# Table of volume per atom, effective electron mass, density and band gap for crystals that contain selenium

The table below gives the volume per atom, effective electron mass, density and band gap of 7 crystals that contain selenium, calculated with PBE in VASP. It should be kept in mind that PBE usually underestimates band gaps compared with measurement. With PBE, volumes usually come out slightly larger than measured. The densities are correspondingly slightly too low.

| crystal | structure | volume per atom (Å³) | electron mass (mₑ) | density (g/cm³) | band gap (eV) |
|---|---|---|---|---|---|
| Sr3SnSe | P3m1 | 40.726 | 0.169 | 3.76 | 0.301 |
| MgZnCd8Se10 | Pm | 28.878 | 0.069 | 5.11 | 0.641 |
| Cd5PbSe6 | P3m1 | 31.416 | 0.156 | 5.48 | 0.807 |
| Zn4Te2SeS | Pmm2 | 25.547 | 0.095 | 5.10 | 0.866 |
| Mg3Cd5SeS7 | R3m | 25.396 | 0.177 | 3.83 | 1.370 |
| AgAuSe | Cmme | 29.897 | 0.483 | 7.11 | 1.419 |
| NaAgSe | I4/mmm | 32.502 | 0.353 | 3.57 | 1.495 |

The band gap and the effective electron mass tend to rise together: crystals with a larger band gap mostly show a larger effective electron mass. An exception can be seen in Zn4Te2SeS, whose band gap (0.866 eV) is larger than that of Sr3SnSe (0.301 eV), while its effective electron mass (0.095 mₑ) is smaller than that of Sr3SnSe (0.169 mₑ). The band gap is largest for NaAgSe and smallest for Sr3SnSe, at 1.495 eV and 0.301 eV.